Calculated volume per atom and density for crystals of space group P4/nmm

This table lists the volume per atom and density of 12 crystals of space group P4/nmm. The values were calculated with optB88-vdW in CP2K 2026.2.

| crystal | volume per atom (Å³) | density (g/cm³) |
|---|---|---|
| BaIF | 29.66 | 5.3 |
| BaGeCl4 | 27.32 | 3.6 |
| CaGeCl4 | 24.47 | 2.9 |
| BaClF | 23.93 | 4.4 |
| SrBiS2F | 23.36 | 5.4 |
| NaAgSe | 22.26 | 5.2 |
| BiBrO | 21.97 | 7.7 |
| ZrTaSi | 18.33 | 9.1 |
| HfTaSi | 17.90 | 12.0 |
| ZnAu | 16.90 | 12.9 |
| HfSiS | 16.74 | 7.9 |
| TiTaSi | 16.71 | 8.5 |

The largest volume per atom in the table belongs to BaIF (29.66 Å³). The smallest volume per atom belongs to TiTaSi (16.71 Å³). The density and the volume per atom seem to move in opposite directions. There may be exceptions to this.

The trend does not hold for BaIF and CaGeCl4. BaIF has a density of 5.3 g/cm³, while CaGeCl4 has 2.9 g/cm³. However, BaIF has a volume per atom of 29.66 Å³, which is larger than the 24.47 Å³ of CaGeCl4. The atoms of BaIF take up more room than those of CaGeCl4. Even so, BaIF is the denser crystal. Its mean atomic mass is 94 u, against 42 u for CaGeCl4. Since density is mass per volume, this difference in mass explains the result. Another case is ZrTaSi compared with HfSiS. Here ZrTaSi has 9.1 g/cm³ for the density and HfSiS has 7.9 g/cm³. For the volume per atom, the value of ZrTaSi is 18.33 Å³ and that of HfSiS is 16.74 Å³. This means that ZrTaSi has the higher density but a larger volume per atom. Density is the mean atomic mass over the volume per atom. For ZrTaSi, the volume per atom is larger than for HfSiS. However, the mean atomic mass of ZrTaSi is 100 u, while that of HfSiS is only 80 u. This higher mass makes ZrTaSi the denser of the two. In the series TiTaSi 16.71 Å³, ZrTaSi 18.33 Å³, HfTaSi 17.90 Å³, one element is replaced by the next one down its group. The volume per atom rises at some steps and falls at others. The density of BaIF (5.3 g/cm³) is almost equal to that of SrBiS2F (5.4 g/cm³). Yet the volume per atom differs clearly, with 29.66 Å³ for BaIF and 23.36 Å³ for SrBiS2F.